## Maximum atomic spin moments in a set of crystals that contain hafnium

For 12 crystals that contain hafnium we calculated the maximum atomic spin moments with PBE, using GPAW, and the results are collected in the following table. We list the mean atomic mass for reference. It is worked out from the formula, not from the calculations.

```
crystal	structure	mean atomic mass (u)	max. spin moment of an atom (μB)
HfCrN	Cmmm	81.5	0.8
BaHfMn2O6	R3	52.2	4.2
HfTiV2O8	P2	38.0	1.1
HfFeCo3Ni3	P4mm	73.4	2.8
HfTaNbVO8	Cmm2	52.6	2.1
Hf2TiTaO8	P2/m	59.5	0.4
Hf2Co21B6	Fm-3m	57.2	1.7
Hf2CoNi3Si4	C222	70.4	0.6
Hf2TiNbO8	P-42m	52.1	0.7
HfNbV2O8	C2/m	41.8	1.4
HfFe2Si2	Pbcm	69.3	1.2
HfMn6Sn6	P6/mmm	93.9	2.3
```

BaHfMn2O6 has the largest maximum atomic spin moment here, 4.2 μB, while Hf2TiTaO8 has the smallest maximum atomic spin moment, 0.4 μB. Sorting by maximum atomic spin moment leaves the mean atomic mass without a clear pattern. Averaged over the 3 crystals that contain titanium, the maximum atomic spin moment is 0.7 μB. For the rest it is 1.9 μB.